Calculations with r2SCAN in VASP gave the net spin moment per atom and density of states near the Fermi level shown here. The table contains 10 films that contain cobalt. A prior relaxation with PBEsol provided the structures for these calculations.

```json
[
  {"crystal": "CaCo2P2(100)", "crystal structure": "I4/mmm", "film": "7.6 Å", "net moment per atom (μB)": 0.00, "DOS within 0.2 eV of the Fermi level (states/eV per atom)": 0.484},
  {"crystal": "ZrGaCo2(110)", "crystal structure": "Heusler", "film": "8.5 Å", "net moment per atom (μB)": 0.31, "DOS within 0.2 eV of the Fermi level (states/eV per atom)": 0.545},
  {"crystal": "Al3Co(11-20)", "crystal structure": "R-3m", "film": "4.2 Å", "net moment per atom (μB)": 0.38, "DOS within 0.2 eV of the Fermi level (states/eV per atom)": 0.403},
  {"crystal": "TaCo3(0001)", "crystal structure": "R-3m", "film": "16.4 Å", "net moment per atom (μB)": 0.52, "DOS within 0.2 eV of the Fermi level (states/eV per atom)": 0.548},
  {"crystal": "CoCu2(311)", "crystal structure": "fluorite", "film": "6.6 Å", "net moment per atom (μB)": 0.64, "DOS within 0.2 eV of the Fermi level (states/eV per atom)": 0.549},
  {"crystal": "CoCuPt(11-20)", "crystal structure": "P3m1", "film": "4.0 Å", "net moment per atom (μB)": 0.84, "DOS within 0.2 eV of the Fermi level (states/eV per atom)": 0.772},
  {"crystal": "GaCo3(0001)", "crystal structure": "P6_3/mmc", "film": "8.1 Å", "net moment per atom (μB)": 1.19, "DOS within 0.2 eV of the Fermi level (states/eV per atom)": 0.828},
  {"crystal": "FeCo2Si(110)", "crystal structure": "Heusler", "film": "3.9 Å", "net moment per atom (μB)": 1.47, "DOS within 0.2 eV of the Fermi level (states/eV per atom)": 0.746},
  {"crystal": "FeCoNi2(110)", "crystal structure": "Pmmm", "film": "8.0 Å", "net moment per atom (μB)": 1.53, "DOS within 0.2 eV of the Fermi level (states/eV per atom)": 0.706},
  {"crystal": "Co4Ni(001)", "crystal structure": "Immm", "film": "6.1 Å", "net moment per atom (μB)": 1.61, "DOS within 0.2 eV of the Fermi level (states/eV per atom)": 0.870}
]
```

Among these crystals, the net spin moment per atom is largest for Co4Ni(001) (1.61 μB). It is smallest for CaCo2P2(100) (0.00 μB). In most cases, the crystal with the higher density of states near the Fermi level also has the larger net spin moment per atom. Some pairs break this pattern. CoCuPt(11-20) and FeCoNi2(110) form an exception. The density of states near the Fermi level of CoCuPt(11-20) is 0.772 states/eV per atom, against 0.706 states/eV per atom for FeCoNi2(110). The net spin moment per atom of CoCuPt(11-20) is 0.84 μB, which is smaller than the 1.53 μB of FeCoNi2(110).